### Effective hole mass and effective electron mass of crystals that contain tin

6 crystals that contain tin. Columns: effective hole mass and effective electron mass. Values calculated with r2SCAN+rVV10, run in the unnamed code. Before the runs, all structures had been relaxed with rVV10.

```
crystal         structure  hole mass (mₑ)  electron mass (mₑ)
Ge3Sn5O8               Cm             1.8                 0.4
Ge3SnSe2S2             Pm             0.5                 0.4
Ge5Sn2PbTe2Se6         Cm             0.5                 0.3
Ge6Sn2Te3Se5           Pm             0.3                 0.3
Sn2SeS               Amm2             0.1                 0.2
GeSnBi4Te8           C2/m             0.1                 0.1
```

Crystals with a larger effective hole mass mostly have a larger effective electron mass as well.